Below you'll find the effective hole mass and minimum direct gap of 6 crystals of two elements. Everything was calculated in SIESTA at the PBE level. Before any of this, the crystal structures were relaxed using r2SCAN. The mean atomic mass is fixed by the formula alone and isn't an output of the calculations.

| crystal | structure | mean atomic mass (u) | hole mass (mₑ) | minimum direct gap (eV) |
|---|---|---|---|---|
| NaBr | Cmcm | 51 | 1.311 | 3.93 |
| BaO2 | Pnma | 56 | 2.551 | 3.63 |
| Nb2O5 | Pmmn | 38 | 2.143 | 2.86 |
| TlBr | Cmcm | 142 | 0.458 | 2.16 |
| AgBr | Cmcm | 94 | 0.768 | 1.61 |
| InBr | Cmcm | 97 | 0.325 | 1.37 |

The largest effective hole mass in the table belongs to BaO2, at 2.551 mₑ, and the smallest to InBr, at 0.325 mₑ. In most cases, a crystal with a larger minimum direct gap also has a larger effective hole mass. One exception is NaBr against BaO2: NaBr has the larger minimum direct gap (3.93 eV versus 3.63 eV), but its effective hole mass is smaller, 1.311 mₑ versus 2.551 mₑ.